For 16 crystals of space group P4/mmm that contain sodium, the density, mean nearest-neighbour distance and formation energy were calculated with MACE-MPA-0 using MACE, and the results are given in the table.

\begin{tabular}{lrrr}
\hline
crystal & density (g/cm³) & mean nearest-neighbour distance (Å) & formation energy (eV/atom) \\
\hline
CsNa3 & 1.58 & 3.88 & 0.04 \\
NaLaTi2S6 & 3.49 & 2.55 & -1.37 \\
Na2SeO & 3.65 & 2.56 & -0.89 \\
NaScNb2O6 & 4.54 & 2.15 & -2.50 \\
NaLaTi2Se6 & 4.85 & 2.69 & -1.18 \\
NaLaTi2O6 & 4.91 & 2.10 & -3.19 \\
NaGaO2 & 5.02 & 2.07 & -1.49 \\
NaLiIn2O2 & 5.24 & 2.23 & -1.11 \\
NaAgO & 5.31 & 2.42 & -0.65 \\
NaLaNb2O6 & 5.56 & 2.18 & -2.78 \\
NaLaBiI & 5.74 & 3.28 & -1.09 \\
NaEuGa6 & 5.99 & 3.02 & -0.20 \\
NaLaRu2O6 & 6.11 & 2.13 & -1.80 \\
NaGdGa6 & 6.33 & 2.99 & -0.26 \\
NaBi & 6.55 & 3.44 & -0.32 \\
CsNaAu2 & 7.15 & 3.18 & -0.26 \\
\hline
\end{tabular}

A broad positive relation between formation energy and mean nearest-neighbour distance is seen: the crystals with a higher formation energy mostly show a larger mean nearest-neighbour distance. Counter to the trend, NaGaO2 shows a mean nearest-neighbour distance of 2.07 Å, which is smaller than the 2.18 Å found for NaLaNb2O6, even though NaGaO2 has the higher formation energy (−1.49 eV/atom against −2.78 eV/atom). Averaged over the 8 crystals that contain oxygen, the formation energy is −1.80 eV/atom. For the other crystals, the average is −0.58 eV/atom. For NaLiIn2O2 and NaLaBiI, the formation energy is almost identical (−1.11 eV/atom against −1.09 eV/atom), whereas the mean nearest-neighbour distance differs clearly (2.23 Å against 3.28 Å).